The table lists work function and density of states near the Fermi level for 6 films that contain hafnium, calculated with WC in SIESTA. These calculations use structures previously relaxed with r2SCAN.

```
crystal          crystal structure    film  work function (eV)  DOS within 0.2 eV of the Fermi level (states/eV per atom)
HfWO4(010)                    Cmmm  10.4 Å                 3.2                                                        0.6
HfCoNiSi2(010)                C2/m   5.5 Å                 4.5                                                        0.9
ZrHfCo4Si4(010)               C2/m   5.5 Å                 4.4                                                        1.0
HfCo4Ge6(001)                I-42m  12.8 Å                 4.9                                                        0.5
HfTaNbC3(010)                 Imm2   9.0 Å                 3.4                                                        0.2
HfTiN2(010)                   Pmmn   4.4 Å                 2.1                                                        0.5
```

The work function and the density of states near the Fermi level show no clear relation in this table.